**Table of density, mean nearest-neighbour distance and formation energy for crystals of space group Imm2**

This table holds the density, mean nearest-neighbour distance and formation energy of 9 crystals of space group Imm2. The numbers come from PBE calculations run in VASP.

| crystal | density (g/cm³) | mean nearest-neighbour distance (Å) | formation energy (eV/atom) |
|---|---|---|---|
| TiTa2MoO8 | 7.492 | 2.0084 | -2.5708 |
| SiGe3O8 | 5.556 | 1.8466 | -1.8455 |
| Zn2CdO3 | 5.852 | 2.0362 | -1.2765 |
| TiTaNbC3 | 9.072 | 2.2015 | -0.7632 |
| Ti2Mo2CN | 6.817 | 2.0381 | -0.6316 |
| Na2Bi2Te3Se | 6.023 | 3.0730 | -0.5328 |
| GaIn4Sb5 | 5.376 | 2.8017 | -0.1245 |
| B5As3N2 | 4.908 | 1.7598 | 0.0173 |
| Si2Ge3Sn | 4.446 | 2.4800 | 0.0513 |

Compare the density and formation energy columns. Mostly, where the density is higher, the formation energy is lower. The trend is not strict. For Ti2Mo2CN the density is 6.817 g/cm³, for SiGe3O8 it is 5.556 g/cm³. So Ti2Mo2CN has the higher density. But the formation energy of Ti2Mo2CN (-0.6316 eV/atom) is higher than that of SiGe3O8 (-1.8455 eV/atom). The mean formation energy is -1.8976 eV/atom for the 3 crystals that contain oxygen. It is -0.3306 eV/atom for the remaining crystals. Of all crystals in the table, Si2Ge3Sn has the highest formation energy (0.0513 eV/atom). TiTa2MoO8 has the lowest formation energy (-2.5708 eV/atom).